## Crystals that contain oxygen: volume per atom and maximum atomic spin moment

For 12 crystals that contain oxygen, volume per atom and maximum atomic spin moment as calculated with PBE+U using VASP. Mean atomic mass follows from the formula, not from the calculations.

\begin{tabular}{lrrr}
\hline
crystal & volume per atom (Å³) & mean atomic mass (u) & max. spin moment of an atom (μB) \\
\hline
Ba2VNiO6 (Fm-3m) & 12.96 & 48.03 & 1.75 \\
VPb3O4F (I4/mcm) & 15.96 & 83.95 & 1.84 \\
BaVCr2O7 (Pmmn) & 15.50 & 36.75 & 2.10 \\
Mn3SnO8 (P6\_3mc) & 11.53 & 34.29 & 3.18 \\
MnCu3O3 (P4\_2/mnm) & 12.03 & 41.94 & 3.92 \\
CaMn2B2O7 (R32) & 14.95 & 23.63 & 4.06 \\
BaFe2Sb2O7 (R32) & 19.20 & 50.38 & 4.17 \\
VFePt2O6 (C2/c) & 11.55 & 59.29 & 4.21 \\
Rb2Mn3O4 (C2/c) & 17.46 & 44.42 & 4.51 \\
Eu4Ta2O9 (P-3m1) & 15.69 & 74.25 & 6.74 \\
GdAl3B4O12 (R32) & 9.33 & 23.67 & 6.84 \\
K3GdP2O8 (P2\_1/m) & 14.72 & 33.18 & 6.84 \\
\hline
\end{tabular}

Maximum atomic spin moment shows no clear dependence on mean atomic mass among these crystals. 4 crystals contain vanadium. Their mean maximum atomic spin moment is 2.48 μB, that of the others 5.03 μB. CaMn2B2O7 and GdAl3B4O12 have nearly the same mean atomic mass (23.63 u, 23.67 u) but clearly different maximum atomic spin moment (4.06 μB, 6.84 μB).